For 15 crystals of space group Pmm2 that contain selenium, the lattice parameter a, density and formation energy are given in the following table. The values were obtained from calculations with PET-OMat-S in UPET.

| crystal | a (Å) | density (g/cm³) | formation energy (eV/atom) |
|---|---|---|---|
| Pb6Te3Se2S | 4.472 | 7.75 | −0.47 |
| ZnHgTeSe | 4.359 | 6.54 | −0.36 |
| BeCd2HgSe4 | 4.167 | 5.90 | −0.51 |
| Cd2Ge2Te2SeS | 5.446 | 5.62 | −0.27 |
| Cd4TeSe3 | 4.465 | 5.38 | −0.58 |
| ZnCdTeSe | 4.343 | 5.38 | −0.54 |
| Ge2SeS | 3.844 | 4.74 | −0.21 |
| MgBeCd2Se4 | 4.127 | 4.66 | −0.78 |
| Mg2Cd2Te3Se | 4.575 | 4.55 | −0.73 |
| CsLuTeSe | 4.500 | 4.55 | −1.29 |
| MgCdTeSe | 4.496 | 4.49 | −0.79 |
| RbLuTeSe | 4.492 | 4.35 | −1.28 |
| KLuTeSe | 4.476 | 4.11 | −1.29 |
| MgCuSeS | 3.946 | 3.75 | −0.65 |
| Mg2Zn2SeS3 | 3.979 | 3.27 | −1.07 |

Of all crystals in the table, Pb6Te3Se2S has the highest density, 7.75 g/cm³, while Mg2Zn2SeS3 has the lowest density, 3.27 g/cm³. It can be seen that density and formation energy mostly rise together: the crystals with a higher density usually have a higher formation energy. Not all crystals follow the trend, as CsLuTeSe and MgCuSeS show. The density is higher for CsLuTeSe (4.55 g/cm³ versus 3.75 g/cm³), but the formation energy of CsLuTeSe, −1.29 eV/atom, is lower than that of MgCuSeS, −0.65 eV/atom. A second case of this kind is given by BeCd2HgSe4 and Ge2SeS. The density is 5.90 g/cm³ for BeCd2HgSe4 and 4.74 g/cm³ for Ge2SeS, so it is higher for BeCd2HgSe4. The formation energy, however, is −0.51 eV/atom for BeCd2HgSe4 and −0.21 eV/atom for Ge2SeS, which means that it is lower for BeCd2HgSe4. The density of CsLuTeSe (4.55 g/cm³) is close to that of MgCdTeSe (4.49 g/cm³). Their formation energy, however, differs clearly, with −1.29 eV/atom for CsLuTeSe against −0.79 eV/atom for MgCdTeSe. The 5 crystals that contain magnesium have a mean density of 4.14 g/cm³. For the others, a mean of 5.43 g/cm³ is found.